Crystals that contain selenium compared by band gap and mean nearest-neighbour distance

The table below gathers 17 crystals that contain selenium and gives their band gap and mean nearest-neighbour distance, all calculated with PBEsol+D3(BJ) in GPAW.

| crystal | band gap (eV) | mean nearest-neighbour distance (Å) |
|---|---|---|
| GaInSe2 (P4/mmm) | 0.0 | 2.7746 |
| Se3S (Im-3m) | 0.0 | 2.7004 |
| Cd2TeSe (P-4m2) | 0.5 | 2.6568 |
| Mg2TeSe (P-4m2) | 2.0 | 2.6107 |
| MgCd3TeSe3 (P3m1) | 0.7 | 2.6043 |
| Hg2SeS (P-4m2) | 0.0 | 2.5606 |
| ZnCd3TeSe3 (P3m1) | 0.6 | 2.5568 |
| MgCdSeS (Pmm2) | 1.7 | 2.4776 |
| Mg2SeS (P-4m2) | 2.8 | 2.4613 |
| Al4TeSe2S (P3m1) | 0.3 | 2.4558 |
| AlHgAsSe (R3m) | 0.4 | 2.4453 |
| CdCu2SnSe4 (I-42m) | 0.0 | 2.4235 |
| CdCu2GeSe4 (I-42m) | 0.0 | 2.3960 |
| Zn4TeSe2S (P3m1) | 0.4 | 2.3943 |
| ZnSe (P4_2/mnm) | 1.5 | 2.3923 |
| CaZn2SeS2 (P3m1) | 1.7 | 2.3679 |
| Mg3Zn3Se4O2 (R32) | 0.0 | 2.2609 |

At one end of the range stands GaInSe2, whose mean nearest-neighbour distance of 2.7746 Å is the largest here. At the other end is Mg3Zn3Se4O2, with 2.2609 Å. Knowing the band gap of a crystal here says little about its mean nearest-neighbour distance, as the two do not follow each other in any clear way.

It is common for PBEsol+D3(BJ) to give band gaps that are smaller than measured values. These calculations say nothing about whether each crystal can be made in practice, and a few of them have so far existed only on paper.